## Overview of the gap between filled and empty levels and maximum atomic spin moment of point defects in crystals that contain oxygen

For 10 point defects in crystals that contain oxygen, I calculated the gap between filled and empty levels and maximum atomic spin moment with r2SCAN as implemented in GPAW 26.7.0. The results are collected in the following table. All calculations used structures that had previously been relaxed with PBEsol.

```
crystal     crystal structure                             defect  gap between filled and empty levels (eV)  max. spin moment of an atom (μB)
NaH3SO5                    Cc                              10% N                                       3.1                             0.343
CO2                      Ima2                            12.5% P                                       1.8                             0.365
WMoO6                    P4/n                            8.33% N                                       0.0                             0.230
CaH12Br2O6               P321  Br interstitial, cell of 43 atoms                                       0.9                             0.374
LaLuSi2O7                  C2                             25% Al                                       0.0                             0.188
AlGaO3                    R-3                            16.7% N                                       1.2                             0.298
NiWO4                    P2/c         Cu-doped, cell of 24 atoms                                       0.0                             1.674
SiO2                       C2                             25% Sb                                       1.1                             0.222
PbTiO3                   P4mm                             25% Ga                                       0.7                             0.328
K3TaNb2O9                Amm2       Nb vacancy, cell of 29 atoms                                       0.0                             0.683
```

I could not identify a clear trend linking the gaps between filled and empty levels to the maximum atomic spin moments in this set.